**Calculated density, mean nearest-neighbour distance and formation energy of crystals that contain iridium**

For 6 crystals that contain iridium, the table gives the density, mean nearest-neighbour distance and formation energy as PBE+rVV10L calculations in VASP yield them. We derive the mean atomic mass from the formula rather than from the calculations.

```
crystal   structure  density (g/cm³)  mean nearest-neighbour distance (Å)  mean atomic mass (u)  formation energy (eV/atom)
IrTeO          P3m1             10.9                               2.3634                 111.9                      -0.016
IrSi           Pnma             12.8                               2.4240                 110.2                      -0.689
CoIr3Si4         Pm             11.4                               2.3688                  93.5                      -0.646
LaIr3Si2     P6/mmm             12.6                               2.5927                 128.6                      -0.931
CoIrSi2      Pmn2_1              9.8                               2.3285                  76.8                      -0.605
IrSn2      fluorite             10.9                               2.7711                 143.2                      -0.326
```

The formation energy ranges from -0.931 eV/atom for LaIr3Si2 to -0.016 eV/atom for IrTeO. A higher density usually goes with a lower formation energy, although the trend is not strict. Compare IrTeO with CoIrSi2: the density of IrTeO, 10.9 g/cm³, exceeds that of CoIrSi2, 9.8 g/cm³, yet the formation energy of IrTeO, -0.016 eV/atom, is higher than the -0.605 eV/atom of CoIrSi2.